### Minimum direct gaps of crystals that contain silicon

The following table collects minimum direct gaps for 11 crystals that contain silicon. These are calculated values, obtained with r2SCANh using VASP 6.6.1. Before these calculations, the structures had been relaxed with another method, HSE06. We should keep in mind that the mean atomic mass is taken from the formula. It is not a calculated result.

```
crystal,structure,mean atomic mass (u),minimum direct gap (eV)
SiSn,P6_3mc,73,1.0
Ru4Si3Ge,R3,70,0.7
Sr3SiO,Imma,61,0.8
Cu2HgSiS4,I-42m,61,1.4
Si2Bi2O7,Fd-3m,53,4.6
SiGe,P6_3mc,50,1.4
HfSiO4,F-43m,45,6.2
Si3Sn3N8,Pm,39,2.9
ZrSiO4,F-43m,31,6.2
TiSiO4,F-43m,23,5.8
SiC,P6_3mc,20,4.4
```

Among the crystals, 5 contain oxygen. Their mean minimum direct gap is 4.7 eV, against 2.0 eV for the other crystals. The mean atomic mass and the minimum direct gap tend to move in opposite directions: where the mean atomic mass is higher, the minimum direct gap is mostly smaller. HfSiO4 and SiC are one example that goes against this tendency. HfSiO4 has the higher mean atomic mass (45 u against 20 u), but its minimum direct gap is larger: 6.2 eV against 4.4 eV.